Calculated density, band gap and mean nearest-neighbour distance of crystals of three elements

The following table contains density, band gap and mean nearest-neighbour distance for 8 crystals of three elements. The values were calculated with Quantum ESPRESSO at the AM05 level. The column of mean atomic masses is taken from the formulas and does not stem from the calculations.

| crystal | structure | density (g/cm³) | band gap (eV) | mean atomic mass (u) | mean nearest-neighbour distance (Å) |
|---|---|---|---|---|---|
| BaTiO3 | cubic perovskite | 6.1 | 1.79 | 46.6 | 2.16 |
| TaNb3N4 | P-6m2 | 10.3 | 0.00 | 64.5 | 2.19 |
| CsLiS | P4/nmm | 3.6 | 2.77 | 57.3 | 2.84 |
| Cd6TeS5 | P3m1 | 5.0 | 0.00 | 80.2 | 2.55 |
| TaNbC | P3m1 | 11.6 | 0.00 | 95.3 | 2.18 |
| YGaN2 | P4/mmm | 6.2 | 0.00 | 46.7 | 2.31 |
| RbLaO2 | R-3m | 5.4 | 3.47 | 64.1 | 2.59 |
| LiBiO3 | R-3c | 7.2 | 0.66 | 52.8 | 1.96 |

The highest density in the table is found for TaNbC (11.6 g/cm³), the lowest for CsLiS (3.6 g/cm³). Crystals with a larger mean nearest-neighbour distance tend to have a lower density.

Against this trend, the density of TaNb3N4 (10.3 g/cm³) is higher than that of BaTiO3 (6.1 g/cm³), even though the mean nearest-neighbour distance of TaNb3N4 (2.19 Å) is larger than that of BaTiO3 (2.16 Å). Although BaTiO3 and TaNb3N4 have almost equal mean nearest-neighbour distances, 2.16 Å and 2.19 Å, their densities are clearly different, at 6.1 g/cm³ and 10.3 g/cm³.